For 10 crystals that contain germanium, the volume per atom, density and density of states near the Fermi level were calculated with r2SCAN+SOC using the unnamed code. The results are tabulated below. No calculation was needed for the mean atomic mass, which followed from the formula.

| crystal | structure | mean atomic mass (u) | volume per atom (Å³) | density (g/cm³) | DOS within 0.2 eV of the Fermi level (states/eV per atom) |
|---|---|---|---|---|---|
| Re2SiGe | P2_1 | 118.3 | 14.138 | 13.893 | 0.69 |
| TaVGe | P4/nmm | 101.5 | 15.152 | 11.124 | 0.55 |
| TaWSi2Ge2 | Amm2 | 94.4 | 14.734 | 10.636 | 0.24 |
| WMoSiGe | Pmm2 | 95.1 | 15.334 | 10.301 | 0.34 |
| Ru4SiGe | P4/mmm | 84.2 | 15.058 | 9.281 | 1.20 |
| Zr2TaGe6 | C222 | 88.8 | 17.314 | 8.517 | 0.29 |
| SrCu2Ge2 | I4/mmm | 72.0 | 18.420 | 6.490 | 0.31 |
| ZrTiSi2Ge2 | F222 | 56.8 | 16.186 | 5.823 | 0.34 |
| LaAlGe | I4_1md | 79.5 | 23.558 | 5.604 | 0.19 |
| Si6GeC | R3m | 31.6 | 18.144 | 2.896 | 0.04 |

The density of states near the Fermi level was highest for Ru4SiGe, with 1.20 states/eV per atom, and lowest for Si6GeC, with 0.04 states/eV per atom. A higher density of states near the Fermi level tended to go with a higher density. ZrTiSi2Ge2 (density of states near the Fermi level 0.34 states/eV per atom, density 5.823 g/cm³) and TaWSi2Ge2 (density of states near the Fermi level 0.24 states/eV per atom, density 10.636 g/cm³) did not fit: the crystal with the higher density of states near the Fermi level had the lower density.